For 10 crystals that contain gallium, net spin moments per atom were calculated with LDA using SIESTA. The results are listed below. Crystal structures were relaxed beforehand with PBEsol. The mean atomic mass needs no calculation. It is fixed by the formula.

<table>
<tr><th>crystal</th><th>structure</th><th>net moment per atom (μB)</th><th>mean atomic mass (u)</th></tr>
<tr><td>Cs4VGaAs4</td><td>I222</td><td>0.011</td><td>95.2</td></tr>
<tr><td>Mn2Ga5</td><td>P4/mbm</td><td>0.559</td><td>65.5</td></tr>
<tr><td>Mn9Ga2In</td><td>P-62m</td><td>0.279</td><td>62.4</td></tr>
<tr><td>MnGa</td><td>P4/mmm</td><td>0.000</td><td>62.3</td></tr>
<tr><td>GaFe3</td><td>Fm-3m</td><td>1.477</td><td>59.3</td></tr>
<tr><td>V4GaS8</td><td>F-43m</td><td>0.000</td><td>40.8</td></tr>
<tr><td>VGaCu4O8</td><td>I-4m2</td><td>0.142</td><td>35.9</td></tr>
<tr><td>GaCoO3</td><td>cubic perovskite</td><td>0.267</td><td>35.3</td></tr>
<tr><td>VGaO3</td><td>R32</td><td>0.400</td><td>33.7</td></tr>
<tr><td>Li2VGaO4</td><td>C2/m</td><td>0.250</td><td>24.8</td></tr>
</table>

In this table, mean atomic mass and net spin moment per atom show no clear relation.

Some of these crystals exist only on paper. Calculations of this kind cannot show whether all of them can be made.